# Mean nearest-neighbour distance, Young's modulus, transverse speed of sound and elastic constant C12 in crystals of space group R3m that contain sulfur, computed values

Calculated values only: mean nearest-neighbour distance, Young's modulus, transverse speed of sound and elastic constant C12 of 11 crystals of space group R3m that contain sulfur, obtained with VASP at the r2SCAN level. Calculations of this kind do not show whether all of these crystals can be made. Some exist only on paper.

\begin{tabular}{lrrrr}
\hline
crystal & mean nearest-neighbour distance (Å) & Young's modulus (GPa) & transverse speed of sound (km/s) & C12 (GPa) \\
\hline
ScCdPS & 2.50 & 40 & 2.0 & 51.4 \\
MgS & 2.45 & 57 & 3.2 & 50.5 \\
CrAgS2 & 2.41 & 87 & 2.5 & 49.6 \\
AlCdPS & 2.37 & 87 & 3.0 & 49.3 \\
InCdPS & 2.54 & 69 & 2.3 & 46.7 \\
MgCd3Se2S2 & 2.56 & 46 & 1.9 & 43.5 \\
MgHg3Se2S2 & 2.58 & 41 & 1.5 & 42.7 \\
AgSbS2 & 2.57 & 29 & 1.4 & 39.2 \\
Mg2TeS & 2.54 & 45 & 2.3 & 33.2 \\
GaHgSbS & 2.48 & 67 & 2.0 & 31.5 \\
Cd2TeS & 2.62 & 41 & 1.7 & 29.2 \\
\hline
\end{tabular}

Of all entries, MgS has the highest transverse speed of sound (3.2 km/s) and AgSbS2 the lowest (1.4 km/s). In general, the transverse speed of sound falls as the mean nearest-neighbour distance rises, with a few departures. InCdPS and GaHgSbS go against this: InCdPS has the larger mean nearest-neighbour distance (2.54 Å against 2.48 Å), yet its transverse speed of sound is higher, 2.3 km/s against 2.0 km/s. Cd2TeS is a further exception: its mean nearest-neighbour distance of 2.62 Å is larger than the 2.57 Å of AgSbS2, yet its transverse speed of sound, 1.7 km/s, is higher than that of AgSbS2 (1.4 km/s).